# Calculated change in volume per atom and distance to the site's neighbours of point defects in crystals that contain arsenic

This brief records the change in volume per atom and distance to the site's neighbours calculated for 13 point defects in crystals that contain arsenic. All values came from r2SCAN calculations run in VASP 6.6.1.

```
crystal      crystal structure                                               defect  change in volume (%)  mean distance to neighbours (Å)
Al3Ga4SbAs6              I-4m2                                              16.7% C                  −8.4                           2.1338
Ga5InAs6                    Cm                                               20% Fe                  −0.8                           2.4153
GaIn2As3                  Imm2                           Si-doped, cell of 30 atoms                  −0.3                           2.4965
Ga5SbAs4                   R3m                           Al-doped, cell of 30 atoms                  −0.1                           2.4732
CaAs2O6                  P-31m                           Ge-doped, cell of 27 atoms                   0.6                           1.8924
GaAs               zinc blende                                              3.7% Ge                   0.8                           2.4918
LaSb2As3                  Amm2  8.33% Sn, +1.5% biaxial strain in the (10-10) plane                   0.8                           3.0353
AlIn3AsP3                 P3m1                                             16.7% Si                   0.9                           2.5896
AlInSbAs                  P3m1                                             11.1% Sn                   1.0                           2.6835
Ta2Nb2AsP3                  Cm                                               25% Hf                   1.4                           2.5975
Al2GaAs3                  P3m1                           Hg-doped, cell of 24 atoms                   1.6                           2.6085
AlAs               zinc blende                                             6.25% Sn                   1.8                           2.6716
Al5InAs6                 P-3m1                                               20% Pb                   8.4                           3.1480
```

Al5InAs6 with 20% Pb had the largest change in volume per atom, at 8.4 %, and Al3Ga4SbAs6 with 16.7% C the smallest, at −8.4 %. The change in volume per atom mostly rose with the distance to the site's neighbours across the table. LaSb2As3 with 8.33% Sn and Ta2Nb2AsP3 with 25% Hf went against this tendency. LaSb2As3 with 8.33% Sn had the larger distance to the site's neighbours (3.0353 Å against 2.5975 Å), yet its change in volume per atom (0.8 %) was smaller than that of Ta2Nb2AsP3 with 25% Hf (1.4 %). The 6 crystals that contain gallium had a mean change in volume per atom of −1.2 %. The others had a mean of 2.1 %.